Here we look at 16 crystals that contain hydrogen. Their band gaps were calculated in Quantum ESPRESSO with LDA, and the table below shows the results. All calculations start from structures that were relaxed with PBE in a previous step. Only the mean atomic mass stands apart here, as it is obtained from the formula and not from the calculations.

| crystal | band gap (eV) | mean atomic mass (u) |
|---|---|---|
| LaH3 (Fm-3m) | 0.00 | 35.5 |
| NaLi3H4 (Pm-3m) | 3.14 | 6.0 |
| Na3PH6O7 (R3) | 4.36 | 12.8 |
| AlTlH4 (I4/mcm) | 0.00 | 39.2 |
| Na3NbH6O7 (R3) | 4.26 | 16.5 |
| SrH2 (fluorite) | 0.43 | 29.9 |
| MnH4Cl2O2 (C2/m) | 1.56 | 18.0 |
| VCrH (Cm) | 0.00 | 34.6 |
| Na2SbH2Cl (Pm) | 0.43 | 34.2 |
| RbNaH2O2 (Pm) | 2.32 | 23.7 |
| Na3LiH4 (Pm-3m) | 3.31 | 10.0 |
| NaLiH2 (P4/mmm) | 3.38 | 8.0 |
| LiH (rock salt) | 2.60 | 4.0 |
| CdHClO (P6_3mc) | 2.15 | 41.2 |
| CaHI (P6_3/mmc) | 2.51 | 56.0 |
| ScNbH2 (Pmmm) | 0.00 | 35.0 |

As a rule, though not without exceptions, the crystals whose mean atomic mass is higher are those whose band gap is smaller. Not every pair follows the trend. Compare CaHI and VCrH: the mean atomic mass is 56.0 u for CaHI and 34.6 u for VCrH, while the band gap is 2.51 eV and 0.00 eV, so here the band gap is larger for the crystal whose mean atomic mass is higher.

Likewise, the band gap of Na3PH6O7, 4.36 eV, is larger than that of LiH, 2.60 eV, even though the mean atomic mass of Na3PH6O7 is higher (12.8 u versus 4.0 u). Grouping the crystals gives the following means for the band gap: 3.03 eV for the 7 that contain sodium, and 1.03 eV for the remainder.